## Point defects in crystals that contain nitrogen compared by density of states near the Fermi level, distance to the site's neighbours and change in volume per atom

This table gives calculated density of states near the Fermi level, distance to the site's neighbours and change in volume per atom of 9 point defects in crystals that contain nitrogen. The calculations were done with r2SCAN in VASP.

```
crystal  crystal structure                      defect  DOS within 0.4 eV of the Fermi level (states/eV per atom)  mean distance to neighbours (Å)  change in volume (%)
TaN                WC type                    12.5% Nb                                                        0.0                             2.24                   0.1
Ta2NbN3                P-6  Zr-doped, cell of 36 atoms                                                        0.1                             2.10                   0.5
Hf2CN                P-3m1  Bi-doped, cell of 36 atoms                                                        0.3                             2.47                   2.2
Ti2CN                 R-3m                      25% Se                                                        0.4                             2.38                   9.9
HfTi6N7             I4/mmm                     7.14% S                                                        0.4                             2.51                   5.8
ZrV2CN2               P3m1                     12.5% S                                                        0.4                             2.44                   5.6
MoN                 P6_3mc                    12.5% Sn                                                        0.5                             2.30                   3.6
Zr2N              P4_2/mnm   O-doped, cell of 24 atoms                                                        0.5                             2.29                  -0.2
TaNbN                   Cm                     16.7% S                                                        0.5                             2.34                   5.0
```

Ti2CN with 25% Se has the largest change in volume per atom in the table (9.9 %), and O-doped Zr2N has the smallest change in volume per atom (-0.2 %). A larger distance to the site's neighbours tends to come with a larger change in volume per atom.

Compare Bi-doped Hf2CN and Ti2CN with 25% Se. With 2.47 Å, the distance to the site's neighbours of Bi-doped Hf2CN is larger than the 2.38 Å of Ti2CN with 25% Se, yet its change in volume per atom, 2.2 %, is smaller than 9.9 %. O-doped Zr2N and Zr-doped Ta2NbN3 also run against the trend. The distance to the site's neighbours of O-doped Zr2N is larger (2.29 Å against 2.10 Å), but the change in volume per atom of O-doped Zr2N, -0.2 %, is smaller than the 0.5 % found for Zr-doped Ta2NbN3. A mean change in volume per atom of 5.9 % holds for the 3 crystals that contain carbon. The rest average 2.5 %.